For 6 sheets that contain nitrogen, the band gap, electron affinity and ionisation energy were calculated with SCAN using VASP, and the results are collected in the following table. All structures entering these calculations had previously been relaxed with PBE.

| crystal | band gap (eV) | electron affinity (eV) | ionisation energy (eV) |
|---|---|---|---|
| AsN | 2.14 | 3.185 | 5.3 |
| SbN | 2.02 | 3.039 | 5.1 |
| Sn2BrN | 0.79 | 4.814 | 5.6 |
| Ge2BrN | 1.21 | 4.356 | 5.6 |
| SbAsN2 | 2.07 | 3.019 | 5.1 |
| GeSnBrN | 1.01 | 4.535 | 5.5 |

The ionisation energy and the electron affinity broadly rise together. Where the ionisation energy is higher, the electron affinity is usually larger too. A counterexample is provided by Ge2BrN, whose ionisation energy of 5.6 eV is higher than the 5.5 eV of GeSnBrN, while its electron affinity of 4.356 eV is smaller than that of GeSnBrN, which is 4.535 eV.